The table holds calculated mean nearest-neighbour distance and surface energy for 15 films with (100) faces. The method was MACE-MPA-0+D3(BJ), and the program was MACE.

| crystal | crystal structure | film | mean nearest-neighbour distance (Å) | surface energy (J/m²) |
|---|---|---|---|---|
| Cd4HgTe5(100) | Imm2 | 9.4 Å | 2.7955 | 0.3 |
| SiPbO4(100) | Pmn2_1 | 7.5 Å | 1.8637 | 0.7 |
| GaInP2(100) | Pmn2_1 | 8.0 Å | 2.3858 | 0.8 |
| TaAlO4(100) | C2/m | 5.8 Å | 1.8487 | 0.9 |
| ZrGeO4(100) | I-4m2 | 7.6 Å | 1.8983 | 0.9 |
| MgBi2O6(100) | P4_2/mnm | 9.7 Å | 2.0843 | 1.0 |
| KLaTiO4(100) | P4/nmm | 7.6 Å | 2.0968 | 1.1 |
| MgGeO3(100) | C2/m | 10.7 Å | 1.8790 | 1.1 |
| SnSiO4(100) | P-42_1m | 9.1 Å | 1.7612 | 1.3 |
| Al4GaAs5(100) | I-4 | 9.0 Å | 2.4760 | 1.3 |
| Sr2ZrHfO6(100) | I4/m | 8.7 Å | 2.1298 | 1.5 |
| In3Ru(100) | P4_2/mnm | 14.0 Å | 2.6775 | 1.6 |
| HfO2(100) | P4_2/nmc | 5.4 Å | 2.1357 | 2.0 |
| MgGeN2(100) | Pna2_1 | 13.8 Å | 1.8907 | 2.1 |
| La2Si3N4O3(100) | P-42_1m | 7.8 Å | 1.7608 | 2.3 |

Is the surface energy related to the mean nearest-neighbour distance here? The table shows no clear link. MgGeO3(100) and MgGeN2(100) are almost alike in mean nearest-neighbour distance, with 1.8790 Å and 1.8907 Å. In surface energy they are clearly apart, with 1.1 J/m² and 2.1 J/m².